# Computed densities of states near the Fermi level for crystals of space group Pm-3m

For this sheet I ran LDA calculations in GPAW on 6 crystals of space group Pm-3m. The table gives the resulting densities of states near the Fermi level. The geometries come from a prior relaxation with r2SCAN. Unlike the other columns, the mean atomic mass comes from the formula and not from any calculation.

```json
[
  {"crystal": "Sc3ZrN4", "mean atomic mass (u)": 35.3, "DOS within 0.2 eV of the Fermi level (states/eV per atom)": 0.146},
  {"crystal": "Zr3TiC4", "mean atomic mass (u)": 46.2, "DOS within 0.2 eV of the Fermi level (states/eV per atom)": 0.146},
  {"crystal": "Zr3HfC4", "mean atomic mass (u)": 62.5, "DOS within 0.2 eV of the Fermi level (states/eV per atom)": 0.136},
  {"crystal": "Ta3VC4", "mean atomic mass (u)": 80.2, "DOS within 0.2 eV of the Fermi level (states/eV per atom)": 0.452},
  {"crystal": "Ta3MoC4", "mean atomic mass (u)": 85.9, "DOS within 0.2 eV of the Fermi level (states/eV per atom)": 0.413},
  {"crystal": "Cd4Te3S", "mean atomic mass (u)": 108.1, "DOS within 0.2 eV of the Fermi level (states/eV per atom)": 0.482}
]
```

The density of states near the Fermi level ranges from 0.136 states/eV per atom for Zr3HfC4 up to 0.482 states/eV per atom for Cd4Te3S. Crystals with a higher density of states near the Fermi level mostly have a higher mean atomic mass as well. Not every pair follows this. For Sc3ZrN4 the density of states near the Fermi level is 0.146 states/eV per atom and for Zr3HfC4 it is 0.136 states/eV per atom, so Sc3ZrN4 has the higher density of states near the Fermi level, yet the mean atomic mass of Sc3ZrN4, 35.3 u, is lower than that of Zr3HfC4, 62.5 u. The mean density of states near the Fermi level is 0.143 states/eV per atom among the 3 crystals that contain zirconium and 0.449 states/eV per atom among the others.